Given below are density of states near the Fermi level and formation energy of 17 crystals that contain antimony, as calculated with PBEsol using GPAW 26.7.0. No calculation was needed for the mean atomic mass, which follows directly from the formula.

| crystal | structure | DOS within 0.2 eV of the Fermi level (states/eV per atom) | formation energy (eV/atom) | mean atomic mass (u) |
|---|---|---|---|---|
| Ce2SbO2 | I4/mmm | 1.976 | -2.6528 | 87 |
| CaCoNiSb2 | I-4m2 | 0.814 | -0.4081 | 80 |
| In2SbN | R3m | 0.355 | 0.2884 | 91 |
| ZnSiSb2 | P4/mmm | 0.454 | 0.3396 | 84 |
| ScPb2SbS6 | Fm-3m | 0.353 | -0.4328 | 77 |
| SrCu2Sb2 | P4/nmm | 0.311 | -0.4658 | 92 |
| Ag3Au3Sb2 | P-6m2 | 0.286 | 0.0123 | 145 |
| In4Sb3N | P-4m2 | 0.215 | 0.1526 | 105 |
| AlIn4Sb4As | P4mm | 0.455 | 0.0879 | 105 |
| Cu3Ag3SnSb | Pmm2 | 0.218 | 0.0629 | 94 |
| MnSbO3 | R3m | 0.140 | -1.3981 | 45 |
| SiPbSb2 | R3m | 0.417 | 0.3347 | 120 |
| Rb4Sb3Br3 | Cm | 0.433 | -0.9601 | 95 |
| Ag6SiSb | Pmm2 | 0.247 | 0.0813 | 100 |
| Ag2AuSb3 | Fmm2 | 0.437 | 0.1333 | 130 |
| AlAg6Sb | Pmm2 | 0.251 | -0.0248 | 99 |
| Rb2SbBr6 | Fm-3m | 0.319 | -1.2688 | 86 |

The mean atomic mass and the density of states near the Fermi level vary independently of each other in this set, as far as can be seen. Of all entries, Ce2SbO2 has the highest density of states near the Fermi level (1.976 states/eV per atom) and MnSbO3 the lowest (0.140 states/eV per atom). For Ce2SbO2 and Rb2SbBr6, the mean atomic mass is nearly identical (87 u, 86 u), while the density of states near the Fermi level is clearly different (1.976 states/eV per atom, 0.319 states/eV per atom).